## Computed band gap and lattice parameter a of selected crystals of space group R-3c that contain oxygen

This file covers 18 crystals of space group R-3c that contain oxygen. Their band gap and lattice parameter a are results of calculations with LDA in SIESTA, not measured values.

```
crystal  band gap (eV)  a (Å)
Bi2O3              1.8  6.270
YScO3              3.7  5.574
Zr3O               0.0  5.556
In2O3              1.1  5.507
ScInO3             1.9  5.471
TaAgO3             1.7  5.428
Sc2O3              4.2  5.279
CdGeO3             1.1  5.266
AlInO3             2.2  5.142
LiWO3              0.0  5.140
LiTaO3             3.2  5.136
TaCuO3             0.8  5.131
Ti2O3              0.0  5.003
Ga2O3              2.8  4.986
Al2O3              6.4  4.739
Cr2O3              1.0  4.738
ZnCO3              3.8  4.615
SO3                1.7  4.320
```

The values of the band gap and of the lattice parameter a appear unrelated across these crystals. Of the crystals listed, Bi2O3 has the largest lattice parameter a (6.270 Å) and SO3 the smallest (4.320 Å).